Computed mean nearest-neighbour distance and effective hole mass across crystals that contain sodium

The table lists mean nearest-neighbour distance and effective hole mass for 11 crystals that contain sodium. All values were calculated with r2SCAN in VASP 6.6.1.

| crystal | mean nearest-neighbour distance (Å) | hole mass (mₑ) |
|---|---|---|
| NaPbI3 (cubic perovskite) | 3.420 | 0.147 |
| NaGeI3 (cubic perovskite) | 3.163 | 0.032 |
| NaLi2LaP2 (P-3m1) | 2.686 | 0.483 |
| Na6ZnSe2S2 (Cmc2_1) | 2.626 | 0.749 |
| Na3SbSeS3 (R3m) | 2.576 | 0.933 |
| NaLaHf2O6 (I-42m) | 2.159 | 1.197 |
| NaZr2BiO6 (R3) | 2.118 | 3.468 |
| K3NaSe2O6 (P-3) | 2.035 | 2.266 |
| KNaH2SeS (Pm) | 1.894 | 0.968 |
| K2Na2H4SeS3 (Cm) | 1.866 | 0.959 |
| Na2CO3 (C2/m) | 1.661 | 2.981 |

Effective hole mass and mean nearest-neighbour distance tend to move in opposite directions. Where the effective hole mass is larger, the mean nearest-neighbour distance is mostly smaller. One exception is NaZr2BiO6 compared with K2Na2H4SeS3. The effective hole mass of NaZr2BiO6 is larger (3.468 mₑ against 0.959 mₑ). Its mean nearest-neighbour distance, 2.118 Å, is still larger than the 1.866 Å of K2Na2H4SeS3. The largest mean nearest-neighbour distance belongs to NaPbI3 (3.420 Å). The smallest mean nearest-neighbour distance belongs to Na2CO3 (1.661 Å).